Crystals with the Heusler structure: calculated lattice parameter a and maximum zone-centre phonon frequency without LO shift

Listed below are 10 crystals with the Heusler structure, each with its lattice parameter a and maximum zone-centre phonon frequency without LO shift as calculated with PBEsol in VASP.

<table>
<tr><th>crystal</th><th>a (Å)</th><th>max. phonon at Γ, no LO shift (cm⁻¹)</th></tr>
<tr><td>Al2NiRu</td><td>5.84</td><td>348</td></tr>
<tr><td>TiFe2Sn</td><td>5.96</td><td>272</td></tr>
<tr><td>Al2NiMo</td><td>5.98</td><td>328</td></tr>
<tr><td>MgZn2Cu</td><td>6.10</td><td>284</td></tr>
<tr><td>Li2ZnAl</td><td>6.14</td><td>397</td></tr>
<tr><td>LiAg2Si</td><td>6.17</td><td>357</td></tr>
<tr><td>Ta2RuRe</td><td>6.31</td><td>191</td></tr>
<tr><td>ScGaPt2</td><td>6.33</td><td>247</td></tr>
<tr><td>Ba2AuAs</td><td>7.84</td><td>108</td></tr>
<tr><td>Ba2AgSb</td><td>8.21</td><td>95</td></tr>
</table>

With 8.21 Å, Ba2AgSb has the largest lattice parameter a in the table, and Al2NiRu has the smallest, at 5.84 Å. In general, a larger lattice parameter a goes with a lower maximum zone-centre phonon frequency without LO shift, though not in every case. An exception appears with LiAg2Si and TiFe2Sn. Although LiAg2Si has the larger lattice parameter a (6.17 Å against 5.96 Å), its maximum zone-centre phonon frequency without LO shift of 357 cm⁻¹ is higher than the 272 cm⁻¹ of TiFe2Sn. In the comparison of Li2ZnAl with Al2NiRu, the tendency is also broken. Here Li2ZnAl shows the larger lattice parameter a, 6.14 Å as opposed to 5.84 Å, but a maximum zone-centre phonon frequency without LO shift of 397 cm⁻¹ that is higher than the 348 cm⁻¹ of Al2NiRu. On average, the lattice parameter a is 5.99 Å for the 3 crystals that contain aluminium, against 6.70 Å for the rest.